The following table gives calculated values for the degree of spin polarisation near the Fermi level and mean nearest-neighbour distance of 11 crystals that contain selenium. All values come from PBE+D3(BJ) calculations performed in GPAW.

| crystal | degree of spin polarisation (%) | mean nearest-neighbour distance (Å) |
|---|---|---|
| LaVSe4 (P-6m2) | 99.5 | 2.769 |
| VSn2Te3SeS2 (P3m1) | 46.0 | 2.677 |
| VMoSe3S (P3m1) | 36.3 | 2.460 |
| VSeS (P-3m1) | 29.4 | 2.389 |
| VAsSe4 (P-6m2) | 26.2 | 2.575 |
| Re2TeSe3 (P3m1) | 22.9 | 2.547 |
| VSbSe4 (P-6m2) | 21.9 | 2.654 |
| ReWSe2S2 (P-6m2) | 12.9 | 2.472 |
| VBiSe4 (P-6m2) | 7.4 | 2.710 |
| YVSe4 (P-6m2) | 5.0 | 2.675 |
| VSe2 (CdI2 type) | 3.0 | 2.473 |

The values of the mean nearest-neighbour distance and the degree of spin polarisation near the Fermi level vary independently of each other in this table, as far as can be seen. At the upper end of the range of degrees of spin polarisation near the Fermi level stands LaVSe4 with 99.5 %, and at the lower end VSe2 with 3.0 %. Descending one group of the periodic table, as in VAsSe4 26.2 %, VSbSe4 21.9 %, VBiSe4 7.4 %, the degree of spin polarisation near the Fermi level falls steadily. A similar mean nearest-neighbour distance does not imply a similar degree of spin polarisation near the Fermi level: VSn2Te3SeS2 and YVSe4 have mean nearest-neighbour distances of 2.677 Å and 2.675 Å but degrees of spin polarisation near the Fermi level of 46.0 % and 5.0 %.